**Films with (10-10) faces: ionisation energy and minimum direct gap**

Here we have 10 films with (10-10) faces, and the table gives their ionisation energy and minimum direct gap as we calculate them with LDA in PySCF. The structures we start from come out of an earlier relaxation with PBEsol, not with the method used here.

```
crystal         crystal structure    film  ionisation energy (eV)  minimum direct gap (eV)
Sn3Se2S(10-10)              P-3m1  14.4 Å                   4.726                     0.22
Sn3Te2S(10-10)              P-3m1   7.5 Å                   5.149                     0.56
CdS(10-10)              NiAs type   9.9 Å                   5.878                     0.60
AlSb(10-10)              wurtzite  11.3 Å                   5.052                     1.06
Ca2HN(10-10)                P-3m1   9.0 Å                   2.742                     1.36
HgS(10-10)                 P3_221  11.9 Å                   6.124                     1.44
CdTe(10-10)              wurtzite   7.9 Å                   5.173                     1.45
ZnSe(10-10)              wurtzite   6.9 Å                   5.737                     1.82
GaN(10-10)               wurtzite   5.5 Å                   6.101                     2.03
LiBr(10-10)              wurtzite   3.6 Å                   7.588                     5.26
```

- LiBr(10-10) has the largest minimum direct gap in the table, 5.26 eV, and Sn3Se2S(10-10) has the smallest, 0.22 eV.
- If we compare any two crystals, the one with the higher ionisation energy most often has the larger minimum direct gap as well.
- Sn3Te2S(10-10) breaks this: its ionisation energy is 5.149 eV against 2.742 eV for Ca2HN(10-10), so it has the higher ionisation energy, yet its minimum direct gap of 0.56 eV is smaller than the 1.36 eV of Ca2HN(10-10).
- Now look at CdS(10-10) and CdTe(10-10), which give another exception. The ionisation energy of CdS(10-10) is higher (5.878 eV versus 5.173 eV), but its minimum direct gap comes out smaller than that of CdTe(10-10) (0.60 eV versus 1.45 eV).
- If we split the table, the 4 crystals that contain sulfur average 0.70 eV in minimum direct gap, while the rest average 2.16 eV.